**Calculated work function and density of states near the Fermi level for films that contain tin**

For 10 films that contain tin we calculated the work function and density of states near the Fermi level with PBE+D3(BJ) in VASP, and the table collects the results. The crystal structures were relaxed beforehand with PBEsol, and these calculations start from those structures.

| crystal | crystal structure | film | work function (eV) | DOS within 0.2 eV of the Fermi level (states/eV per atom) |
|---|---|---|---|---|
| SiSn(100) | Pmma | 8.5 Å, H-capped | 4.08 | 0.044 |
| GeSn2Pb3(010) | Imm2 | 20.9 Å | 4.21 | 0.271 |
| Cu3Sn(0001) | P6_3/mmc | 8.5 Å | 4.42 | 0.282 |
| SnGeSiC(11-20) | P3m1 | 5.6 Å | 4.91 | 0.323 |
| AuSn2Sb2(100) | Aea2 | 13.1 Å | 4.18 | 0.358 |
| Sn4As3(10-11) | R-3m | 10.6 Å | 4.43 | 0.392 |
| Al2Sn(0001) | P6_222 | 13.0 Å | 3.95 | 0.470 |
| Ga10Sn3C2(0001) | – | 12 Å, Sn at the surface | 4.69 | 0.478 |
| GaSn2Bi3(001) | – | 10 Å, Ga at the surface | 4.12 | 0.484 |
| SnBi(001) | – | 10 Å, Sn at the surface | 3.98 | 0.553 |

If you look for a relation between the work function and the density of states near the Fermi level here, you won't find a clear one. If you scan the density of states near the Fermi level column, the top value belongs to SnBi(001) with 0.553 states/eV per atom and the bottom value to SiSn(100) with 0.044 states/eV per atom.